Below are the density, lattice parameter a, formation energy and longitudinal speed of sound of 9 crystals of space group Im-3m. The values come from r2SCAN calculations done in the unnamed plane-wave code, not from measurement.

| crystal | density (g/cm³) | a (Å) | formation energy (eV/atom) | longitudinal speed of sound (km/s) |
|---|---|---|---|---|
| K4I3Cl | 3.23 | 8.38 | -1.84 | 2.84 |
| Sc4Al3Ru | 4.08 | 6.66 | -0.55 | 6.69 |
| La4Mg3Zn | 4.79 | 7.83 | -0.16 | 3.72 |
| Sc4AlRu3 | 6.25 | 6.47 | -0.58 | 5.87 |
| Al4Ni3Ru | 6.57 | 5.79 | -0.71 | 6.81 |
| Al4RhRu3 | 8.06 | 5.96 | -0.85 | 6.83 |
| Th4As3P | 10.28 | 7.26 | -1.26 | 3.85 |
| Nb3W5 | 15.02 | 6.42 | -0.05 | 5.15 |
| TaW7 | 18.91 | 6.36 | -0.05 | 5.15 |

- As a rule, the longitudinal speed of sound tends to be lower where the lattice parameter a is larger.
- An example that does not fit is Sc4Al3Ru, whose lattice parameter a (6.66 Å) is larger than that of TaW7 (6.36 Å), although its longitudinal speed of sound (6.69 km/s) is higher than that of TaW7 (5.15 km/s).
- At the top of the range in longitudinal speed of sound sits Al4RhRu3 with 6.83 km/s, and at the bottom K4I3Cl with 2.84 km/s.
- The 4 crystals that contain ruthenium have a mean longitudinal speed of sound of 6.55 km/s, the others one of 4.14 km/s.